**Crystals that contain tungsten: effective electron mass and band gap**

Each row is one of 9 crystals that contain tungsten, with its calculated effective electron mass and band gap. The method was rev-vdW-DF2, and the program was VASP 6.6.1.

```
crystal     structure  electron mass (mₑ)  band gap (eV)
W3MoS12            P4               0.385          0.810
WMo3Te2S6        Imm2               0.554          0.335
WMo3Te2Se6       P3m1               0.564          0.679
WMoSeS3           R3m               0.666          0.684
WMoO6          Pmc2_1               0.798          1.361
WMo3Te7Se        P3m1               0.818          0.454
WMo3O12            Pm               0.889          1.343
W3Te5S             Cm               1.113          0.821
NbReW2Te8        Pmm2               2.070          0.590
```

No crystal in the table exceeds NbReW2Te8 in effective electron mass, at 2.070 mₑ. None falls below W3MoS12, at 0.385 mₑ. The band gap does not follow the effective electron mass in any clear way.